### Crystals with the zinc-blende structure: lattice parameter a, elastic constant C44, elastic constant C12 and formation energy

The table lists lattice parameter a, elastic constant C44, elastic constant C12 and formation energy for 8 crystals with the zinc-blende structure. All values were calculated with PET-OMat-S in UPET.

```
crystal  a (Å)  C44 (GPa)  C12 (GPa)  formation energy (eV/atom)
AlN       4.40     177.22      140.4                      −1.447
BeSe      5.18      65.70       48.3                      −0.810
AlP       5.51      60.99       60.2                      −0.629
AlAs      5.73      51.27       48.5                      −0.481
AlSb      6.23      36.38       36.4                      −0.147
HgS       6.00      25.96       40.7                      −0.124
SiSn      6.07      45.38       34.8                       0.151
GePb      6.45      26.57       21.2                       0.255
```

The trend is positive. A larger lattice parameter a usually comes with a higher formation energy. AlSb and HgS form an exception. AlSb has a larger lattice parameter a (6.23 Å against 6.00 Å). Its formation energy is lower all the same (−0.147 eV/atom against −0.124 eV/atom). The highest formation energy belongs to GePb, at 0.255 eV/atom. The lowest belongs to AlN, at −1.447 eV/atom. The series AlN −1.447 eV/atom, AlP −0.629 eV/atom, AlAs −0.481 eV/atom, AlSb −0.147 eV/atom changes one element, moving down its group. The formation energy increases every time. The 4 crystals that contain aluminium have a mean formation energy of −0.676 eV/atom. The others average −0.132 eV/atom.